## Survey of point defects in crystals that contain aluminium: maximum atomic spin moment and gap between filled and empty levels

Calculations with PBE+D4 in VASP give the maximum atomic spin moment and gap between filled and empty levels of the 7 point defects in crystals that contain aluminium listed below. All calculations start from structures that had been relaxed with PBE.

<table>
<tr><th>crystal</th><th>crystal structure</th><th>defect</th><th>max. spin moment of an atom (μB)</th><th>gap between filled and empty levels (eV)</th></tr>
<tr><td>AlN</td><td>zinc blende</td><td>N interstitial, cell of 55 atoms</td><td>0.44</td><td>0.858</td></tr>
<tr><td>LiAlS2</td><td>P3m1</td><td>Al-on-S antisite (next to 3 Al and 1 Li), cell of 36 atoms</td><td>0.08</td><td>0.000</td></tr>
<tr><td>CsAlBr4</td><td>Pnma</td><td>Br interstitial, cell of 25 atoms</td><td>0.44</td><td>0.653</td></tr>
<tr><td>InAlN2</td><td>R3m</td><td>Al vacancy, cell of 27 atoms</td><td>0.40</td><td>0.035</td></tr>
<tr><td>Al2O3</td><td>C2/m</td><td>Al vacancy (6-fold site), cell of 29 atoms</td><td>0.43</td><td>0.000</td></tr>
<tr><td>AlBN2</td><td>–</td><td>C-doped, sheet, cell of 32 atoms</td><td>0.31</td><td>1.067</td></tr>
<tr><td>AlGaInN3</td><td>Cm</td><td>Al vacancy (site 1 of 2), cell of 23 atoms</td><td>0.52</td><td>0.000</td></tr>
</table>

The gap between filled and empty levels does not follow the maximum atomic spin moment in any clear way within this set.